Calculated ionisation energy and band gap of films that contain oxygen

For 16 films that contain oxygen, the ionisation energy and band gap were computed with LDA in SIESTA, and the results appear in the table. Before these calculations, the crystal structures had been relaxed with r2SCAN.

| crystal | crystal structure | film | ionisation energy (eV) | band gap (eV) |
|---|---|---|---|---|
| Ca4Bi2O(100) | I4/mmm | 9.4 Å | 2.8 | 0.465 |
| HfNbO4(100) | P-42_1m | 9.6 Å | 4.6 | 0.444 |
| ScInCu2O4(11-20) | P-3m1 | 6.5 Å | 4.9 | 0.698 |
| Sr2HfSnO6(100) | I4/m | 5.7 Å | 5.4 | 2.958 |
| TiO2(001) | rutile | 4.4 Å | 5.4 | 1.288 |
| Nb2O5(010) | Pmmn | 6.4 Å | 6.0 | 1.767 |
| Ag2SO4(010) | Fddd | 8.5 Å | 6.3 | 1.245 |
| ZrO2(101) | P4_2/nmc | 5.9 Å | 6.7 | 3.431 |
| In2O3(001) | C2/m | 6.6 Å | 6.9 | 0.735 |
| Al2O3(11-20) | R3m | 9.0 Å | 7.0 | 3.362 |
| Ga2O3(100) | C2/m | 11.9 Å | 7.3 | 2.080 |
| Ge2SnO6(001) | C2/c | 10.6 Å | 7.3 | 1.069 |
| YNbO4(001) | P2/c | 5.3 Å | 7.4 | 3.981 |
| KTcO4(001) | I4_1/a | 6.3 Å | 7.6 | 3.466 |
| TaAlO4(100) | C2/m | 5.8 Å | 7.9 | 4.132 |
| SnSiO4(110) | C222_1 | 10.2 Å | 8.6 | 2.450 |

Crystals with a higher ionisation energy mostly had a larger band gap as well. Not every pair followed this tendency. Ge2SnO6(001) had the higher ionisation energy (7.3 eV against 5.4 eV for Sr2HfSnO6(100)), yet its band gap was smaller: 1.069 eV against 2.958 eV. Ga2O3(100) and ZrO2(101) likewise went against the trend. With 7.3 eV, Ga2O3(100) had a higher ionisation energy than ZrO2(101) with 6.7 eV, while the band gap of Ga2O3(100), 2.080 eV, was smaller than that of ZrO2(101), 3.431 eV. No crystal in the table exceeded the band gap of TaAlO4(100), which came to 4.132 eV, and none fell below the 0.444 eV of HfNbO4(100). The ionisation energy hardly separated Ge2SnO6(001) from YNbO4(001) (7.3 eV against 7.4 eV). The band gap did, at 1.069 eV against 3.981 eV.